The density of states near the Fermi level and elastic constant C11 of crystals of two elements

Using GPAW at the RPBE level, the density of states near the Fermi level and elastic constant C11 were worked out for 11 crystals of two elements, as the table shows.

```json
[
  {"crystal": "LaBi (rock salt)", "DOS within 0.2 eV of the Fermi level (states/eV per atom)": 0.12, "C11 (GPa)": 104.5},
  {"crystal": "TaGe (zinc blende)", "DOS within 0.2 eV of the Fermi level (states/eV per atom)": 0.85, "C11 (GPa)": 92.1},
  {"crystal": "ScRu (CsCl type)", "DOS within 0.2 eV of the Fermi level (states/eV per atom)": 0.99, "C11 (GPa)": 225.9},
  {"crystal": "InAs (rock salt)", "DOS within 0.2 eV of the Fermi level (states/eV per atom)": 0.62, "C11 (GPa)": 116.6},
  {"crystal": "TaC (zinc blende)", "DOS within 0.2 eV of the Fermi level (states/eV per atom)": 0.37, "C11 (GPa)": 313.4},
  {"crystal": "HfRu (CsCl type)", "DOS within 0.2 eV of the Fermi level (states/eV per atom)": 0.23, "C11 (GPa)": 352.1},
  {"crystal": "ScPt (CsCl type)", "DOS within 0.2 eV of the Fermi level (states/eV per atom)": 0.63, "C11 (GPa)": 168.6},
  {"crystal": "HfPt (CsCl type)", "DOS within 0.2 eV of the Fermi level (states/eV per atom)": 0.82, "C11 (GPa)": 194.3},
  {"crystal": "ScGa (CsCl type)", "DOS within 0.2 eV of the Fermi level (states/eV per atom)": 0.49, "C11 (GPa)": 83.7},
  {"crystal": "AlP (rock salt)", "DOS within 0.2 eV of the Fermi level (states/eV per atom)": 0.34, "C11 (GPa)": 185.4},
  {"crystal": "NiSi2 (fluorite)", "DOS within 0.2 eV of the Fermi level (states/eV per atom)": 0.30, "C11 (GPa)": 173.0}
]
```

The elastic constant C11 ranged from 83.7 GPa for ScGa to 352.1 GPa for HfRu. Knowing the elastic constant C11 of a crystal here said little about its density of states near the Fermi level.